# Results for sheets that contain gallium: effective hole mass, effective electron mass and minimum direct gap

Calculations with rev-vdW-DF2 in VASP 6.6.1 yield the effective hole mass, effective electron mass and minimum direct gap of 7 sheets that contain gallium, which the table collects.

```
crystal,form,hole mass (mₑ),electron mass (mₑ),minimum direct gap (eV)
Ga3InSe4,2 layers,2.06,0.14,1.2
GaIn3Se3S,2 layers,2.09,0.17,1.0
Ga2SeS,4 layers,3.58,0.17,1.0
Ga4TeSeS2,2 layers,0.21,0.18,0.8
Ga2TeS,single layer,0.17,0.19,0.9
GaInS2,2 layers,3.62,0.21,1.4
GaSb3Te2SeS3,single layer,0.63,0.21,0.6
```

As a tendency, the effective hole mass is larger in those crystals whose minimum direct gap is larger. Ga2TeS and GaSb3Te2SeS3 go against this tendency: Ga2TeS has the larger minimum direct gap of the two (0.9 eV against 0.6 eV), yet its effective hole mass, 0.17 mₑ, is smaller than that of GaSb3Te2SeS3, 0.63 mₑ. The minimum direct gap ranges from 0.6 eV for GaSb3Te2SeS3 to 1.4 eV for GaInS2.